## Surface energy, work function and band gap of films that contain indium

Each row of the table is one of 18 films that contain indium, and the columns give its surface energy, work function and band gap. The numbers were calculated in GPAW 26.7.0 with PBE.

```
crystal          crystal structure    film  surface energy (J/m²)  work function (eV)  band gap (eV)
InBi(11-20)              NiAs type   4.3 Å                   0.21                 4.5           0.00
InAgSn(010)                     Cm   8.5 Å                   0.27                 3.9           0.00
InBPN(11-20)                   R3m   5.1 Å                   0.91                 4.9           0.00
InAs(010)                rock salt   6.1 Å                   0.59                 4.6           0.00
In2B(001)                     Pnnm   7.6 Å                   0.64                 3.9           0.00
Lu2Al2InAs(010)               Amm2   4.2 Å                   0.95                 3.7           0.00
InAuSn(001)                   C2/m  11.6 Å                   0.33                 4.1           0.00
InAuPdPt(110)                 Pmm2   4.8 Å                   0.88                 4.8           0.00
InP(001)                 rock salt  13.8 Å                   0.37                 4.6           0.00
LuInAu2(110)               Heusler   7.4 Å                   0.88                 4.1           0.00
YInP2(11-20)                  R-3m   6.0 Å                   1.00                 4.2           0.00
In2Bi(11-20)              P6_3/mmc   5.5 Å                   0.26                 4.2           0.00
Sc2In(11-20)              P6_3/mmc   7.6 Å                   1.14                 3.8           0.00
SrIn2Pt(001)                  Cmcm   8.0 Å                   0.82                 3.7           0.00
In8CuAu(010)                  C222   6.0 Å                   0.37                 4.1           0.00
InAg3(11-20)                 P-6m2   9.2 Å                   0.56                 4.1           0.00
InSe(110)                rock salt  10.5 Å                   0.23                 4.3           0.00
InNiAuSn(11-20)               P3m1   4.2 Å                   0.81                 4.3           0.00
```

Of the crystals listed, Sc2In(11-20) has the highest surface energy (1.14 J/m²) and InBi(11-20) the lowest (0.21 J/m²). Knowing the work function of a crystal in this table tells you little about its surface energy.